Here we have 9 sheets that contain oxygen, and for each one the table lists the electron affinity, mean nearest-neighbour distance and ionisation energy, all calculated with r2SCAN+rVV10 in VASP.

```
crystal	form	electron affinity (eV)	mean nearest-neighbour distance (Å)	ionisation energy (eV)
Cs2O	single layer	0.9	2.839	1.80
K2O	single layer	1.1	2.621	1.70
B2O3	2 layers	1.7	1.367	7.50
SnPbO2	single layer	1.9	2.230	4.92
PbO	2 layers	2.2	2.227	5.00
GeO	3 layers	3.6	2.056	5.09
Hg2MoO4	2 layers	4.8	1.906	7.08
CrClO	2 layers	4.9	2.091	6.43
PdN2O6	2 layers	5.4	1.335	7.28
```

Most of the time, the crystal with the higher ionisation energy is the one with the smaller mean nearest-neighbour distance. Not every pair fits. With 1.80 eV, Cs2O has a higher ionisation energy than K2O (1.70 eV), and still its mean nearest-neighbour distance of 2.839 Å is larger than that of K2O, 2.621 Å. Of all the crystals here, Cs2O gives the largest mean nearest-neighbour distance, 2.839 Å, and PdN2O6 the smallest mean nearest-neighbour distance, 1.335 Å.